### Formation energy, lattice parameter c and volume per atom calculated for crystals of space group P321 that contain fluorine

PBE+U calculations with VASP were performed for 18 crystals of space group P321 that contain fluorine, and the resulting formation energy, lattice parameter c and volume per atom are given in the table.

| crystal | formation energy (eV/atom) | c (Å) | volume per atom (Å³) |
|---|---|---|---|
| LiNi6Ag2F18 | −2.11 | 4.58 | 11.84 |
| CrNiCuF6 | −2.33 | 4.60 | 11.90 |
| InFeAgF6 | −2.37 | 5.03 | 14.94 |
| MnFeAgF6 | −2.46 | 5.27 | 14.66 |
| Mn2AgF6 | −2.46 | 4.77 | 13.72 |
| MnGaHgF6 | −2.46 | 5.12 | 14.86 |
| MnInAgF6 | −2.51 | 5.12 | 15.34 |
| NaInNiF6 | −2.71 | 4.79 | 13.34 |
| AlTlCoF6 | −2.82 | 5.04 | 14.09 |
| LiGaCoF6 | −2.82 | 4.63 | 11.24 |
| NaVCoF6 | −2.87 | 4.57 | 12.37 |
| KNaMnF6 | −2.88 | 5.76 | 16.54 |
| Li6Mn2GeF18 | −2.94 | 4.68 | 10.94 |
| NaVFeF6 | −2.96 | 4.66 | 12.75 |
| YCoAgF6 | −2.98 | 5.04 | 15.16 |
| LiVMnF6 | −3.16 | 4.73 | 11.91 |
| LiAlNiF6 | −3.23 | 4.56 | 10.44 |
| Na6Ti2CrF18 | −3.32 | 5.18 | 14.53 |

A clear connection between volume per atom and formation energy cannot be established from these data.